### Computed density and mean nearest-neighbour distance of crystals of space group P-3m1 that contain oxygen

Using UPET and PET-MAD-S 1.6, we determined the density and mean nearest-neighbour distance of 11 crystals of space group P-3m1 that contain oxygen. The table summarizes these results. The column for mean atomic mass followed from the composition alone and did not depend on the calculations.

| crystal | mean atomic mass (u) | density (g/cm³) | mean nearest-neighbour distance (Å) |
|---|---|---|---|
| ScAl3O6 | 22.19 | 3.791 | 1.8929 |
| ScAl2GaO6 | 26.46 | 4.420 | 1.9020 |
| NaLiV2O4 | 24.48 | 4.633 | 2.0357 |
| WMo2O9 | 43.31 | 5.273 | 1.8931 |
| As2O3 | 39.57 | 5.684 | 2.0674 |
| AlGaCu2O4 | 35.97 | 5.735 | 1.8779 |
| GaInCu2O4 | 46.95 | 6.355 | 1.9056 |
| La2O3 | 65.16 | 6.640 | 2.4270 |
| Ba3TiSn2O9 | 56.08 | 6.822 | 2.1891 |
| Li2Mg2Pb2O5 | 50.63 | 7.072 | 2.2030 |
| MgHg2O3 | 78.91 | 10.376 | 2.2853 |

The data showed a general tendency for the mean nearest-neighbour distance to be larger where the mean atomic mass was higher. Against this tendency, the mean atomic mass of WMo2O9 (43.31 u) exceeded that of NaLiV2O4 (24.48 u), while the mean nearest-neighbour distance of WMo2O9, at 1.8931 Å, was smaller than that of NaLiV2O4, at 2.0357 Å. A further exception was found for GaInCu2O4 and As2O3: GaInCu2O4 had the higher mean atomic mass (46.95 u against 39.57 u), yet its mean nearest-neighbour distance of 1.9056 Å was smaller than the 2.0674 Å of As2O3. The calculations placed La2O3 at the top of the range in mean nearest-neighbour distance, with 2.4270 Å, and AlGaCu2O4 at the bottom, with 1.8779 Å.